**Calculated density, minimum optical phonon frequency and maximum zone-centre phonon frequency without LO shift for crystals that contain lithium**

Calculated values of density, minimum optical phonon frequency and maximum zone-centre phonon frequency without LO shift are given for 8 crystals that contain lithium. The calculations used PET-OMAD-S in UPET 0.3.1. Unlike the other columns, the mean atomic mass comes from the formula alone.

<table>
<tr><th>crystal</th><th>structure</th><th>mean atomic mass (u)</th><th>density (g/cm³)</th><th>min. optical phonon at Γ (cm⁻¹)</th><th>max. phonon at Γ, no LO shift (cm⁻¹)</th></tr>
<tr><td>LiPdRhBi</td><td>F-43m</td><td>106</td><td>11.0</td><td>110.49</td><td>338.19</td></tr>
<tr><td>Li2InAu</td><td>F-43m</td><td>81</td><td>8.1</td><td>118.31</td><td>355.87</td></tr>
<tr><td>Li6WSiTe8</td><td>P-42m</td><td>80</td><td>3.8</td><td>−26.56</td><td>373.04</td></tr>
<tr><td>CsLiSe</td><td>P4/nmm</td><td>73</td><td>4.3</td><td>59.99</td><td>337.93</td></tr>
<tr><td>Li2GaIr</td><td>F-43m</td><td>69</td><td>8.8</td><td>172.49</td><td>433.78</td></tr>
<tr><td>LiBSe2</td><td>P3m1</td><td>44</td><td>4.1</td><td>89.38</td><td>773.09</td></tr>
<tr><td>LiVO2</td><td>R-3m</td><td>22</td><td>4.6</td><td>273.48</td><td>614.72</td></tr>
<tr><td>LiMgN</td><td>Pnma</td><td>15</td><td>2.4</td><td>153.03</td><td>607.57</td></tr>
</table>

LiBSe2 has the highest maximum zone-centre phonon frequency without LO shift (773.09 cm⁻¹), while CsLiSe has the lowest maximum zone-centre phonon frequency without LO shift (337.93 cm⁻¹). Where the mean atomic mass is higher, the maximum zone-centre phonon frequency without LO shift is mostly lower. Compare Li2InAu with CsLiSe: the mean atomic mass is 81 u against 73 u, so higher for Li2InAu, while the maximum zone-centre phonon frequency without LO shift of Li2InAu is higher, 355.87 cm⁻¹ against 337.93 cm⁻¹. A further exception is LiBSe2 against LiMgN. LiBSe2 has the higher mean atomic mass (44 u against 15 u), yet its maximum zone-centre phonon frequency without LO shift, at 773.09 cm⁻¹, is higher than the 607.57 cm⁻¹ of LiMgN. Any negative phonon frequency below represents an imaginary mode. A structure with such a mode is not stable in its present form.